What follows are the calculated mean nearest-neighbour distance and electron affinity of 7 sheets that contain antimony. The method was TPSS, and the program was VASP.

```
crystal      mean nearest-neighbour distance (Å)  electron affinity (eV)
BiSb3Te4Se2                                 2.99                    4.40
Sb2Se3                                      2.85                    4.91
Sb2S3                                       2.72                    5.16
BiSb3Te4S2                                  2.94                    4.35
Sb2Te3                                      3.04                    4.27
BiSb3Te4SeS                                 2.95                    4.37
Ge2Sb2S5                                    2.69                    4.92
```

As a rule, the electron affinity is smaller where the mean nearest-neighbour distance is larger. BiSb3Te4Se2 and BiSb3Te4S2 go against this tendency. BiSb3Te4Se2 has the larger mean nearest-neighbour distance, 2.99 Å against 2.94 Å. Yet its electron affinity is larger, 4.40 eV against 4.35 eV. Sb2S3 has the largest electron affinity in the table. The smallest belongs to Sb2Te3. Split the table in two. The 4 crystals that contain tellurium average 4.35 eV in electron affinity, and the remaining ones average 5.00 eV.